Calculated values: density and minimum direct gap of crystals that contain fluorine

Calculations with rVV10 in the unnamed code supplied the density and minimum direct gap of the 10 crystals that contain fluorine shown in the table.

| crystal | density (g/cm³) | minimum direct gap (eV) |
|---|---|---|
| H7C14N2F (P-1) | 1.45 | 0.2 |
| CuF2 (Pbca) | 5.00 | 1.0 |
| InF (rock salt) | 5.27 | 1.0 |
| PbF4 (C2/c) | 7.20 | 1.2 |
| TlF (rock salt) | 8.47 | 1.9 |
| HgH4C3NF2 (P-1) | 4.38 | 2.2 |
| H2SeC10O2F4 (P-1) | 2.30 | 2.7 |
| Sr2GeSnF8 (P4mm) | 4.66 | 3.7 |
| CsLiCdF4 (P4/mmm) | 3.92 | 3.7 |
| CsLiZnF4 (P4/mmm) | 4.06 | 4.8 |

The table shows no clear relation between the minimum direct gap and the density. CsLiZnF4 shows the largest minimum direct gap in the table (4.8 eV), while H7C14N2F shows the smallest minimum direct gap (0.2 eV).